The table lists the ionisation energy and band gap of 9 films with (100) faces, calculated with HSE06@PBE in GPAW. Prior to these calculations, the structures were relaxed with r2SCAN.

```json
[
  {"crystal": "SiGe3(100)", "crystal structure": "C2/m", "film": "6.5 Å, H-capped", "ionisation energy (eV)": 4.97, "band gap (eV)": 1.8},
  {"crystal": "CdHgS2(100)", "crystal structure": "Pca2_1", "film": "3.6 Å", "ionisation energy (eV)": 6.18, "band gap (eV)": 2.3},
  {"crystal": "Mg2SeS(100)", "crystal structure": "Pmmn", "film": "5.6 Å", "ionisation energy (eV)": 5.29, "band gap (eV)": 1.4},
  {"crystal": "InTlS2(100)", "crystal structure": "I4/mcm", "film": "7.7 Å", "ionisation energy (eV)": 6.60, "band gap (eV)": 2.0},
  {"crystal": "Cd3SeS2(100)", "crystal structure": "Imm2", "film": "4.2 Å", "ionisation energy (eV)": 6.52, "band gap (eV)": 2.9},
  {"crystal": "AlGa2N3(100)", "crystal structure": "Imm2", "film": "7.9 Å", "ionisation energy (eV)": 6.48, "band gap (eV)": 3.1},
  {"crystal": "Si3Sn(100)", "crystal structure": "Pmn2_1", "film": "10.1 Å, H-capped", "ionisation energy (eV)": 4.94, "band gap (eV)": 1.6},
  {"crystal": "BSbO4(100)", "crystal structure": "I-4", "film": "7.2 Å", "ionisation energy (eV)": 7.86, "band gap (eV)": 4.7},
  {"crystal": "HfO2(100)", "crystal structure": "P4_2/nmc", "film": "5.3 Å", "ionisation energy (eV)": 5.88, "band gap (eV)": 4.2}
]
```

Where the band gap is larger, the ionisation energy is usually higher too. Compared with InTlS2(100), HfO2(100) has a larger band gap (4.2 eV against 2.0 eV) but a lower ionisation energy (5.88 eV against 6.60 eV), contrary to the trend. Values of the band gap lie between 1.4 eV, for Mg2SeS(100), and 4.7 eV, for BSbO4(100).